The maximum atomic spin moment and density of states near the Fermi level given here for 12 point defects in crystals that contain platinum were obtained by calculation, using PBEsol as implemented in FLEUR. The crystal structures had been relaxed with PBE before these calculations were made.

```
crystal      crystal structure                                           defect  max. spin moment of an atom (μB)  DOS within 0.4 eV of the Fermi level (states/eV per atom)
Al2CoPt                 P4/mmm                                           25% Pd                               0.8                                                      0.430
MnPt3               Cu3Au type                       Au-doped, cell of 32 atoms                               3.8                                                      0.893
AlCo3Pt2                  P2/m                                           25% Zn                               1.5                                                      1.167
Co2Ni9Pt                P4/mmm                                         11.1% Cu                               1.8                                                      1.453
CoNiPdPt                  Pmmm                                           25% Al                               2.0                                                      1.331
FeNiPt                    P3m1   25% Co, −1% biaxial strain in the (0001) plane                               2.9                                                      0.966
Pt                         fcc                       Co-doped, cell of 27 atoms                               2.2                                                      1.503
Fe2Ni2PdPt3               Cmmm                                         16.7% Au                               3.2                                                      0.964
FeCoNiPt                  Pmmm    25% Au, −1% biaxial strain in the (001) plane                               2.9                                                      0.826
Fe3Pt               Cu3Au type                                         16.7% Co                               2.7                                                      1.069
Al2Ni3Pt3                 Pmmm  25% Fe, +2.4% biaxial strain in the (001) plane                               3.1                                                      0.756
TiAlCoPt                  Pmmm                                           25% Sc                               0.8                                                      0.696
```

The highest density of states near the Fermi level in the table belongs to Co-doped Pt, at 1.503 states/eV per atom. The lowest belongs to Al2CoPt with 25% Pd, at 0.430 states/eV per atom. There is no clear connection between the maximum atomic spin moment and the density of states near the Fermi level among these crystals. Averaged over the 4 crystals that contain aluminium, the density of states near the Fermi level is 0.762 states/eV per atom. For the remaining crystals the mean is 1.126 states/eV per atom.